Below are 11 crystals of space group R-3c that contain fluorine with their lattice parameter a and density, each calculated with PBEsol using Quantum ESPRESSO 7.5.

| crystal | a (Å) | density (g/cm³) |
|---|---|---|
| KBe2BO3F2 | 4.4240 | 2.42 |
| RhF3 | 4.8850 | 5.68 |
| CrF3 | 4.9344 | 3.90 |
| IrF3 | 4.9388 | 8.56 |
| AlF3 | 4.9758 | 3.12 |
| GaF3 | 4.9824 | 4.47 |
| PdF3 | 5.1205 | 5.09 |
| FeF3 | 5.1491 | 3.65 |
| InF3 | 5.4097 | 4.68 |
| LiNbF3 | 5.6955 | 4.65 |
| CsSrF3 | 6.7000 | 4.39 |

Of all entries, CsSrF3 has the largest lattice parameter a (6.7000 Å) and KBe2BO3F2 the smallest lattice parameter a (4.4240 Å). The table reveals no clear link between the density and the lattice parameter a. In the series AlF3 4.9758 Å, GaF3 4.9824 Å, InF3 5.4097 Å, one element moves down its group of the periodic table, and the lattice parameter a rises at each step. The density hardly differs between GaF3 and CsSrF3, at 4.47 g/cm³ and 4.39 g/cm³, while the lattice parameter a differs clearly, at 4.9824 Å and 6.7000 Å.